# Results for crystals that contain silver: minimum direct gap, volume per atom and density

For 19 crystals that contain silver, the minimum direct gap, volume per atom and density were calculated with PBE using Quantum ESPRESSO 7.5. The results are collected in the following table. No calculation is involved in the mean atomic mass, which is fixed by the chemical formula.

```
crystal    structure  minimum direct gap (eV)  volume per atom (Å³)  mean atomic mass (u)  density (g/cm³)
ScTi2AgO6      I-42m                    1.788                 11.03                    34            5.186
CoAgO2      P6_3/mmc                    0.540                 11.25                    50            7.337
TiAg2WO6          R3                    1.862                 12.04                    54            7.498
LiTa2AgO6       Cmmm                    1.706                 12.11                    57            7.850
TaNbAg2O6        R-3                    1.647                 12.43                    59            7.822
LiAgCO3           Pm                    2.533                 12.54                    29            3.858
KAgH2O2           Pm                    1.183                 14.38                    30            3.484
Cu3AgO2         Cmce                    0.564                 14.69                    55            6.227
Ag4SiCO6          C2                    0.869                 16.25                    47            4.835
K3Cr2AgO8      P-3m1                    2.350                 16.73                    33            3.241
ZrCuAgS3        Cmcm                    0.533                 18.77                    60            5.289
KAgN2O4           Cm                    2.175                 19.07                    30            2.601
Ag2BrCl       P4/nmm                    2.134                 23.58                    83            5.829
NaAg4Br5        C2/m                    1.232                 25.41                    85            5.582
GaAgSe2        I-42d                    0.190                 25.76                    84            5.408
KIn2AgS4         I-4                    1.034                 28.00                    63            3.742
NaAg4I5         C2/m                    1.339                 30.24                   109            5.979
Rb2TaAgS4       Fddd                    2.553                 31.46                    73            3.879
CuAgHgI4        P222                    0.588                 37.35                   126            5.587
```

The volume per atom ranges from 11.03 Å³ for ScTi2AgO6 to 37.35 Å³ for CuAgHgI4. As a rule, though not without exceptions, a higher mean atomic mass is accompanied by a larger volume per atom. Against this tendency, LiTa2AgO6 has a higher mean atomic mass than KAgN2O4 (57 u and 30 u) but a smaller volume per atom (12.11 Å³ and 19.07 Å³). Averaged over the 11 crystals that contain oxygen, the volume per atom is 13.87 Å³. The average for the other crystals is 27.57 Å³.